Results for crystals that contain nitrogen: mean nearest-neighbour distances

For this sheet I ran PET-OMat-S calculations in UPET 0.3.1 on 14 crystals that contain nitrogen. The table gives the resulting mean nearest-neighbour distances. I obtained the mean atomic mass from the formula of each crystal, not from the calculations.

| crystal | structure | mean atomic mass (u) | mean nearest-neighbour distance (Å) |
|---|---|---|---|
| GaSbN2 | P-4m2 | 54.9 | 2.0759 |
| Zr3Si3N8 | Pm | 33.6 | 1.8339 |
| TaNbVCN2 | Pm | 60.8 | 2.0695 |
| AlCuBrN | R3m | 46.1 | 2.0599 |
| Al3As2N | Imm2 | 40.8 | 2.1130 |
| In2BN3 | P3m1 | 47.1 | 1.8696 |
| TaRuN2 | P-6 | 77.5 | 2.0373 |
| Hf2CN | C2/m | 95.7 | 2.2635 |
| GaIn2N3 | P-3m1 | 56.9 | 2.2638 |
| AlSbN2 | Pmc2_1 | 44.2 | 1.9201 |
| La3Al3N2O6 | Cm | 44.4 | 1.9273 |
| HfSi4GeN8 | Pm | 34.0 | 1.7727 |
| Sc2AlBN4 | Pm | 23.0 | 1.8100 |
| Ti2CN | R3m | 30.4 | 2.0083 |

- The mean nearest-neighbour distance ranges from 1.7727 Å for HfSi4GeN8 up to 2.2638 Å for GaIn2N3.
- In most cases, the crystal with the larger mean nearest-neighbour distance also has the higher mean atomic mass.
- Not every pair follows this. For Al3As2N the mean nearest-neighbour distance is 2.1130 Å and for In2BN3 it is 1.8696 Å, so Al3As2N has the larger mean nearest-neighbour distance, yet the mean atomic mass of Al3As2N, 40.8 u, is lower than that of In2BN3, 47.1 u.

A calculation of this type does not tell me whether a crystal can be made, and some of those listed exist only on paper.